We calculated the Fermi velocity and density of states near the Fermi level of 16 crystals that contain nitrogen with PBEsol, using GPAW 26.7.0, and the results are collected in the following table. Structural relaxation had been carried out beforehand using PBE. Unlike the other columns, the mean atomic mass is determined by the formula alone and is not a result of the calculations.

| crystal | mean Fermi velocity (×10⁵ m/s) | DOS within 0.2 eV of the Fermi level (states/eV per atom) | mean atomic mass (u) |
|---|---|---|---|
| MnGeN2 (P3m1) | 2.6 | 0.50 | 38.90 |
| HfWN2 (P-6m2) | 2.6 | 0.16 | 97.59 |
| NbN (wurtzite) | 3.2 | 0.30 | 53.46 |
| VMnN2 (R-3m) | 3.6 | 0.72 | 33.47 |
| In2AsN (R3m) | 3.6 | 0.20 | 79.64 |
| WN (I4/mmm) | 3.7 | 0.40 | 98.92 |
| MoN (I4/mmm) | 4.5 | 0.50 | 54.98 |
| RuMoN2 (R-3m) | 4.6 | 0.72 | 56.26 |
| ZrMoN2 (R-3m) | 4.8 | 0.55 | 53.80 |
| NbMoN2 (P-6m2) | 4.8 | 0.46 | 54.22 |
| B2AsN (Cm) | 5.1 | 0.20 | 27.64 |
| TiMoN2 (P4/mmm) | 5.3 | 0.60 | 42.96 |
| TiPbAsN (P3m1) | 6.9 | 0.46 | 86.00 |
| In2TeN (R-3m) | 6.9 | 0.40 | 92.81 |
| TiN (rock salt) | 7.1 | 0.42 | 30.94 |
| Al2TeN (R-3m) | 7.8 | 0.32 | 48.89 |

Averaged over the 3 crystals that contain titanium, the Fermi velocity is 6.4 ×10⁵ m/s, and over the others 4.4 ×10⁵ m/s. The Fermi velocity and the mean atomic mass appear to be unrelated in this table.